## Table of minimum direct gaps for crystals that contain gallium

LAK calculations in VASP 6.6.1 gave the minimum direct gaps listed here for 9 crystals that contain gallium. Relaxation of the structures had been done with PBE, ahead of the calculations listed here. The mean atomic mass was derived from the formula alone.

```
crystal,mean atomic mass (u),minimum direct gap (eV)
ScGaBi2O6 (R3),63,3.8
Al2GaSb3 (P3m1),81,0.9
GaInAs2 (P-4m2),84,0.5
Ga2InBN4 (P3m1),40,1.3
AlGaIn2As4 (Fmm2),78,1.0
GaAlN2 (I4_1/amd),31,3.0
GaInAs2 (P3m1),84,0.2
GaInO3 (R-3),47,2.6
Al2GaSbN2 (P2_1),46,1.6
```

On the whole, a higher mean atomic mass went with a smaller minimum direct gap in this table. The comparison of ScGaBi2O6 with Ga2InBN4 ran the other way. With 63 u against 40 u, ScGaBi2O6 had the higher mean atomic mass, yet its minimum direct gap of 3.8 eV was larger than the 1.3 eV of Ga2InBN4.